# Point defects in crystals that contain oxygen: maximum gap near the Fermi level and maximum atomic spin moment

This table holds calculated maximum gap near the Fermi level and maximum atomic spin moment for 8 point defects in crystals that contain oxygen. The calculations used AM05 as implemented in VASP. All structures had been relaxed with r2SCAN prior to the calculations.

| crystal | crystal structure | defect | max. gap near the Fermi level (eV) | max. spin moment of an atom (μB) |
|---|---|---|---|---|
| TiNiO3 | R-3 | Al-doped, cell of 40 atoms | 0.58 | 1.42 |
| GeO2 | Pbcn | In-doped, cell of 24 atoms | 1.90 | 0.14 |
| La2TaNbO8 | P2 | La vacancy (site 2 of 2), cell of 23 atoms | 2.69 | 0.47 |
| Sr2SnO4 | Cmce | Ga-doped, cell of 28 atoms | 3.09 | 0.17 |
| TiAl2O5 | Cmcm | Sn-doped, cell of 48 atoms | 3.09 | 0.25 |
| ZrO2 | P4_2/nmc | Nb-doped, cell of 24 atoms | 3.39 | 0.78 |
| YTaO4 | C2/c | Ba-doped, cell of 24 atoms | 3.57 | 0.34 |
| HfO2 | Pca2_1 | 25% Y | 4.22 | 0.23 |

No clear relation between the maximum atomic spin moment and the maximum gap near the Fermi level is seen in this table. For HfO2 with 25% Y the maximum gap near the Fermi level is 4.22 eV, the largest maximum gap near the Fermi level listed. For Al-doped TiNiO3 it is 0.58 eV, the smallest maximum gap near the Fermi level listed.